# Crystals of space group P6/mmm compared by densities of states near the Fermi level

This table covers 18 crystals of space group P6/mmm. Their densities of states near the Fermi level were calculated in FLEUR MaX-R8.1 at the PBE level. Prior to these calculations, each structure was relaxed using PBEsol. Unlike the other columns, the mean atomic mass follows directly from the formula.

```
crystal   mean atomic mass (u)  DOS within 0.2 eV of the Fermi level (states/eV per atom)
TbYAl4                   59.29                                                       1.76
SmNi2Si3                 58.67                                                       1.59
YCo5                     63.93                                                       1.52
Zr                       91.22                                                       0.96
BaLi5                    28.67                                                       0.83
LaHg2                   180.03                                                       0.67
YSi2                     48.36                                                       0.62
Sb                      121.76                                                       0.55
LaGa2                    92.79                                                       0.55
LaIr3Pb2                188.33                                                       0.53
TaMo2B6                  48.63                                                       0.48
Ga2AuBi3                160.56                                                       0.48
Ge2Sn                    87.99                                                       0.45
BaAu5                   187.03                                                       0.43
LaIr3Ge2                143.47                                                       0.34
ScC2                     22.99                                                       0.34
LuB2                     65.53                                                       0.28
MgB2                     15.31                                                       0.23
```

No clear link between mean atomic mass and density of states near the Fermi level appears in these data. The 3 crystals that contain yttrium have a mean density of states near the Fermi level of 1.30 states/eV per atom, the others 0.58 states/eV per atom.